We report the minimum direct gaps of 12 crystals that contain indium, calculated at the HSE06@PBE level with GPAW 26.7.0. Prior to these calculations, the geometries were relaxed using r2SCAN. Mean atomic mass is derived from composition, not from the calculations.

```
crystal,structure,mean atomic mass (u),minimum direct gap (eV)
Al3InSb3As,Cm,79,0.907
Al4In2Sb3As3,Cm,77,0.940
InAlSb2,P3m1,96,0.989
In4Te5S,Cm,113,1.281
InAgS2,I-42d,72,1.421
Al3GaIn4N8,P3m1,45,1.561
Ga2InAsP2,Cm,65,1.593
InCl,Cmcm,75,1.789
Al2Ga2InP5,Cm,46,2.561
GaInO3,C2/m,47,3.102
GaInO3,R-3,47,3.474
CaZrIn2O6,R32,46,4.362
```

The data show a tendency for minimum direct gap to be smaller where mean atomic mass is higher. An exception is GaInO3 (C2/m), whose mean atomic mass of 47 u exceeds that of Al3GaIn4N8 (45 u), yet whose minimum direct gap (3.102 eV) is larger than that of Al3GaIn4N8 (1.561 eV). Across the set, minimum direct gap spans 0.907 eV (Al3InSb3As) to 4.362 eV (CaZrIn2O6).